## Electron affinity, ionisation energy and minimum direct gap in a set of films that contain indium

For 13 films that contain indium, the table gives the electron affinity, ionisation energy and minimum direct gap. These values come from calculations with PBEsol, carried out in Quantum ESPRESSO.

```
crystal           crystal structure    film  electron affinity (eV)  ionisation energy (eV)  minimum direct gap (eV)
AlInTeC(11-20)                  R3m   5.8 Å                   4.364                   4.722                     0.44
Al2In3As5(100)                 Imm2   6.3 Å                   4.724                   5.164                     0.63
AlGaIn4N6(010)                   Cm  10.2 Å                   4.558                   5.269                     0.71
AlInAg2Se4(100)                 I-4   9.0 Å                   5.091                   5.730                     0.79
Ga2InAs2P(100)                I-4m2   8.1 Å                   4.075                   4.904                     1.00
AlGaInAs3(010)                 Imm2   8.2 Å                   4.086                   5.027                     1.15
In2AsP(11-20)                  P3m1   8.4 Å                   3.973                   5.246                     1.28
InAlN2(100)                  Pmn2_1   6.6 Å                   4.290                   5.583                     1.29
Ga5InAs6(10-10)                P31m   6.1 Å                   4.490                   5.375                     1.35
InS(001)                       Pnnm   7.9 Å                   4.313                   5.559                     1.37
KInTe2(101)                  I4/mcm   8.3 Å                   3.437                   4.713                     1.41
AlIn3P4(11-20)                 P3m1   8.1 Å                   3.788                   5.508                     1.72
Al2GaInP4(11-20)               P3m1   3.9 Å                   3.845                   5.854                     2.12
```

Of all the crystals listed, AlInAg2Se4(100) has the largest electron affinity (5.091 eV) and KInTe2(101) the smallest (3.437 eV). There is an inverse tendency here: a larger minimum direct gap usually comes with a smaller electron affinity. One exception is Ga5InAs6(10-10) compared with Ga2InAs2P(100). Although the minimum direct gap of Ga5InAs6(10-10) is larger, at 1.35 eV against 1.00 eV, its electron affinity of 4.490 eV is larger than the 4.075 eV of Ga2InAs2P(100). The mean electron affinity is 3.920 eV for the 4 crystals that contain phosphorus and 4.373 eV for all the others.